Here are 6 films with (110) faces. For each I give the band gap, mean nearest-neighbour distance, surface energy and ionisation energy as I calculated them at the PBEsol+D3(BJ) level with SIESTA.

\begin{tabular}{lrrrrrr}
\hline
crystal & crystal structure & film & band gap (eV) & mean nearest-neighbour distance (Å) & surface energy (J/m²) & ionisation energy (eV) \\
\hline
MgO(110) & rock salt & 9.0 Å & 2.06 & 2.0410 & 3.043 & 4.382 \\
MgZnO2(110) & P4/mmm & 12.7 Å & 1.56 & 2.1029 & 1.555 & 4.393 \\
ZnO(110) & rock salt & 15.1 Å & 0.22 & 2.0788 & 2.463 & 4.939 \\
HgS(110) & zinc blende & 16.7 Å & 0.45 & 2.4944 & 0.529 & 5.618 \\
ZnSe(110) & zinc blende & 10.0 Å & 2.00 & 2.4211 & 0.743 & 5.822 \\
CaSO4(110) & F-43m & 6.0 Å & 5.40 & 1.6204 & 0.193 & 7.470 \\
\hline
\end{tabular}

I get the highest ionisation energy for CaSO4(110) (7.470 eV) and the lowest ionisation energy for MgO(110) (4.382 eV). Where the ionisation energy is higher, the surface energy is mostly lower. ZnO(110) and MgZnO2(110) don't fit the trend. Although ZnO(110) has the higher ionisation energy (4.939 eV versus 4.393 eV), its surface energy is higher: 2.463 J/m² against 1.555 J/m². I find almost equal ionisation energies for MgO(110) and MgZnO2(110), 4.382 eV and 4.393 eV, yet the surface energy is 3.043 J/m² for one and 1.555 J/m² for the other.